## Point defects in crystals that contain nitrogen: defect formation energy, outward shift of the neighbours and maximum shift of a host atom

This table brings together 9 point defects in crystals that contain nitrogen and reports their defect formation energy, outward shift of the neighbours and maximum shift of a host atom, which we compute with LDA in the unnamed plane-wave code.

```json
[
  {"crystal": "Ta2NbN3", "crystal structure": "R32", "defect": "N vacancy, cell of 23 atoms", "defect formation energy (eV)": 5.377, "mean outward shift of neighbours (Å)": 0.011, "max. shift of a host atom (Å)": 0.018},
  {"crystal": "YIn3N4", "crystal structure": "Pm-3m", "defect": "In-on-Y antisite, cell of 32 atoms", "defect formation energy (eV)": 3.597, "mean outward shift of neighbours (Å)": -0.040, "max. shift of a host atom (Å)": 0.040},
  {"crystal": "Ta2W2CN3", "crystal structure": "Cmm2", "defect": "C vacancy, cell of 31 atoms", "defect formation energy (eV)": 2.946, "mean outward shift of neighbours (Å)": -0.010, "max. shift of a host atom (Å)": 0.043},
  {"crystal": "Hf3Ti3N4O6", "crystal structure": "Amm2", "defect": "Hf-on-Ti antisite (next to 3 N and 3 O), cell of 48 atoms", "defect formation energy (eV)": -0.967, "mean outward shift of neighbours (Å)": 0.072, "max. shift of a host atom (Å)": 0.117},
  {"crystal": "Sc3InN4", "crystal structure": "Pmmm", "defect": "Sc vacancy (site 2 of 2), cell of 31 atoms", "defect formation energy (eV)": 9.628, "mean outward shift of neighbours (Å)": 0.135, "max. shift of a host atom (Å)": 0.141},
  {"crystal": "Sc2InN3", "crystal structure": "P-3m1", "defect": "Sc vacancy, +3% biaxial strain in the (0001) plane, cell of 23 atoms", "defect formation energy (eV)": 9.651, "mean outward shift of neighbours (Å)": 0.146, "max. shift of a host atom (Å)": 0.160},
  {"crystal": "MoN", "crystal structure": "P6_3mc", "defect": "Mo vacancy (site 2 of 2), cell of 47 atoms", "defect formation energy (eV)": -0.145, "mean outward shift of neighbours (Å)": -0.005, "max. shift of a host atom (Å)": 0.164},
  {"crystal": "Si5GeN8", "crystal structure": "I-4", "defect": "Si vacancy (site 1 of 2), cell of 27 atoms", "defect formation energy (eV)": 11.139, "mean outward shift of neighbours (Å)": 0.190, "max. shift of a host atom (Å)": 0.234},
  {"crystal": "Ga4PN3", "crystal structure": "P-43m", "defect": "N-on-P antisite, cell of 64 atoms", "defect formation energy (eV)": -1.977, "mean outward shift of neighbours (Å)": -0.242, "max. shift of a host atom (Å)": 0.242}
]
```

As a rule, the crystals with the higher defect formation energy also show the larger outward shift of the neighbours. Compare the In-on-Y antisite in YIn3N4 with the Hf-on-Ti antisite in Hf3Ti3N4O6: the defect formation energy of the In-on-Y antisite in YIn3N4, 3.597 eV, exceeds that of the Hf-on-Ti antisite in Hf3Ti3N4O6, -0.967 eV, yet the outward shift of the neighbours of the In-on-Y antisite in YIn3N4, -0.040 Å, is smaller than the 0.072 Å of the Hf-on-Ti antisite in Hf3Ti3N4O6. The Si vacancy in Si5GeN8 has the largest outward shift of the neighbours in the table, 0.190 Å, and the N-on-P antisite in Ga4PN3 the smallest, -0.242 Å.

Each defect is neutral, and its energy counts atoms as exchanged with the pure elements.